For 12 crystals of space group I-4m2, the density and net spin moment per atom were calculated with PBEsol in VASP 6.6.1 and collected in the table below.

| crystal | density (g/cm³) | net moment per atom (μB) |
|---|---|---|
| ErVO4 | 5.996 | 0.504 |
| CoNiCu2 | 9.366 | 0.516 |
| Mg2Co3O5 | 4.567 | 0.702 |
| LaMnCoSi2 | 6.458 | 0.104 |
| Co2PtIr | 16.759 | 0.761 |
| ErAlP2O8 | 5.058 | 0.250 |
| MnTeO | 5.821 | 0.001 |
| ErTaO4 | 7.891 | 0.500 |
| ErNbO4 | 6.236 | 0.500 |
| InCoAgAu | 12.390 | 0.000 |
| MnAuSb | 9.785 | 0.000 |
| CaCoNiBi2 | 8.743 | 0.189 |

Averaged over the 3 crystals that contain manganese, the net spin moment per atom was 0.035 μB. For the remaining crystals the mean was 0.436 μB. The table showed no evident trend linking the net spin moment per atom to the density.